This data set holds 18 films that contain molybdenum with their density of states near the Fermi level, mean nearest-neighbour distance and work function, all calculated with r2SCAN using VASP.

| crystal | crystal structure | film | DOS within 0.2 eV of the Fermi level (states/eV per atom) | mean nearest-neighbour distance (Å) | work function (eV) |
|---|---|---|---|---|---|
| NbWMo(010) | Fmm2 | 9.0 Å | 0.698 | 2.72 | 4.6 |
| TiMoSi2(100) | Pmn2_1 | 7.9 Å | 0.657 | 2.43 | 4.3 |
| TiMoC2(10-10) | R-3m | 5.3 Å | 0.490 | 1.98 | 4.2 |
| Ti2Mo2CN(010) | Imm2 | 4.2 Å | 0.621 | 2.05 | 3.8 |
| TaMo2(100) | Fmmm | 4.8 Å | 1.362 | 2.53 | 3.9 |
| NbMo(110) | CsCl type | 11.3 Å | 0.794 | 2.74 | 4.5 |
| WMo2(0001) | CdI2 type | 5.4 Å | 1.022 | 2.53 | 3.9 |
| WMo(001) | Imma | 13.3 Å | 0.610 | 2.69 | 4.7 |
| W3Mo4(110) | C2/m | 8.6 Å | 0.770 | 2.61 | 4.4 |
| TiMoN2(10-10) | P-3m1 | 9.8 Å | 0.414 | 2.08 | 4.2 |
| MoB2(11-20) | P6/mmm | 7.5 Å | 0.639 | 1.94 | 5.2 |
| Ti2Mo3(100) | C2/m | 19.0 Å | 0.982 | 2.63 | 3.5 |
| Ti5MoN6(100) | C2/m | 4.5 Å | 0.694 | 2.05 | 3.2 |
| MoAsP(010) | Cmc2_1 | 5.7 Å | 0.629 | 2.40 | 4.9 |
| Ta2W2Mo3(110) | C2/m | 8.7 Å | 0.708 | 2.64 | 4.5 |
| NiRuMo(001) | C2/m | 6.0 Å | 1.098 | 2.40 | 4.9 |
| MoP(11-20) | WC type | 8.0 Å | 0.886 | 2.41 | 4.5 |
| MoAs2(100) | C2/m | 11.8 Å | 0.527 | 2.56 | 4.6 |

The largest work function in the table belonged to MoB2(11-20) (5.2 eV), the smallest to Ti5MoN6(100) (3.2 eV). Knowing the work function of a crystal here gave no clear indication of its density of states near the Fermi level. The 3 crystals that contain nitrogen averaged 3.7 eV in work function, while all other crystals averaged 4.4 eV.